### Calculated bulk modulus, minimum optical phonon frequency and formation energy of crystals of three elements

Using MACE at the MACE-MPA-0 level, we obtain the bulk modulus, minimum optical phonon frequency and formation energy for 11 crystals of three elements. The table below summarizes them.

| crystal | bulk modulus (GPa) | min. optical phonon at Γ (cm⁻¹) | formation energy (eV/atom) |
|---|---|---|---|
| In4Co7Au (P2/m) | 137 | 54.4 | 0.191 |
| Fe5CoTe6 (P-3m1) | 53 | 49.0 | 0.029 |
| TiTaMo2 (P2/m) | 213 | 133.5 | −0.091 |
| CoMoSi (half-Heusler) | 238 | 223.2 | −0.215 |
| Si2PbN4 (Cc) | 162 | 61.4 | −0.217 |
| NiRu2Si6 (Immm) | 174 | 84.9 | −0.373 |
| Al2GaPt2 (P3m1) | 154 | 91.1 | −0.867 |
| TiMoN (I4_1md) | 235 | 125.8 | −0.882 |
| PbBiO2 (P6_3/mmc) | 70 | 20.0 | −0.960 |
| SnSiO4 (Cmmm) | 227 | 145.3 | −2.176 |
| MgHfO3 (Pnma) | 171 | −112.4 | −3.278 |

Knowing the formation energy of a crystal in this table tells little about its bulk modulus. CoMoSi and Si2PbN4 have nearly the same formation energy, −0.215 eV/atom and −0.217 eV/atom, yet their bulk modulus differs clearly: 238 GPa against 162 GPa. The formation energy spans a range from −3.278 eV/atom for MgHfO3 to 0.191 eV/atom for In4Co7Au. For the 3 crystals that contain oxygen, the formation energy averages −2.138 eV/atom. The remaining crystals average −0.303 eV/atom.

We follow the usual convention and print imaginary phonon frequencies as negative values. Any such value tells us that the structure is unstable as it stands.